# Table of degrees of spin polarisation near the Fermi level for crystals of three elements

This section reports the degrees of spin polarisation near the Fermi level of 18 crystals of three elements. The values were calculated with VASP, using PBE. The mean atomic mass in the table is not a calculated result but follows from the chemical formula.

```
crystal,structure,mean atomic mass (u),degree of spin polarisation (%)
FeNi6Pt,P4/mmm,75.4,66.72
Co3NiCu4,P4/mmm,61.2,63.00
NaFe2S4,P2/m,37.6,95.06
TaMoO4,Cmmm,56.8,62.11
VMnB4,Pmmm,24.9,9.06
CaNiF3,cubic perovskite,31.2,80.43
NbCr3C4,C2/m,37.1,30.64
Mn2CoNi,Pmm2,56.9,3.31
NiCuRh,Fmm2,75.0,39.01
LiCo2O4,P2/m,27.0,87.77
TiTaAl4,F222,56.1,7.56
Fe3Co2Pd,Cmmm,65.3,73.10
LaTiO3,R-3,47.0,97.89
CaMn2O3,Cmmm,33.0,39.97
Nb3Cr2N5,C2/m,45.3,18.49
Zr2TiSe6,Immm,78.2,62.45
FeNi2Pt,P-6m2,92.1,63.98
Fe2Co3Ag3,Pmmm,76.5,65.20
```

When the mean atomic mass is compared with the degree of spin polarisation near the Fermi level across the table, no systematic trend emerges. The degree of spin polarisation near the Fermi level hardly distinguishes Co3NiCu4 from FeNi2Pt, at 63.00 % and 63.98 %, whereas their mean atomic masses differ markedly, 61.2 u against 92.1 u. The degrees of spin polarisation near the Fermi level range from 3.31 % for Mn2CoNi to 97.89 % for LaTiO3. Averaged over the 3 crystals that contain manganese, the degree of spin polarisation near the Fermi level is 17.45 %. For the remaining crystals the mean is 60.89 %.